We ran LDA calculations in VASP for 18 crystals of three elements, and the table shows the resulting minimum direct gaps. Structure relaxation was done in an earlier step, using PBE+D3(BJ). No calculation was needed for the mean atomic mass, because it is set by the formula of each crystal.

```
crystal,structure,minimum direct gap (eV),mean atomic mass (u)
Ga4TeSe3,P3m1,0.25,80.43
ZrPtSe4,P2/c,0.37,100.36
Bi2Te2S,R3m,0.50,141.04
AlB3As4,Imm2,0.69,44.89
GaInS2,R3m,0.74,62.17
AlB3P4,Imm2,0.84,22.91
Mo3Se2S4,Cm,1.08,63.78
Hg2GeO4,Fddd,1.08,76.83
GeAsSe,Pnna,1.21,75.51
Mo2SeS3,P2_1/m,1.25,61.18
MgSn5O6,Cm,1.27,59.49
ZrHf2S6,R-3,1.35,71.17
WTeS,P6_3mc,1.44,114.50
ZnPb3O4,I4mm,1.79,93.87
ZnSn3O4,I4mm,1.83,60.69
Bi2I3Br3,Cm,2.15,129.80
CaPbF4,P4/nmm,4.09,53.88
LuYCl6,C2,4.52,59.57
```

If you compare mean atomic mass with minimum direct gap row by row, no consistent trend shows up. The minimum direct gap spans from 0.25 eV for Ga4TeSe3 up to 4.52 eV for LuYCl6.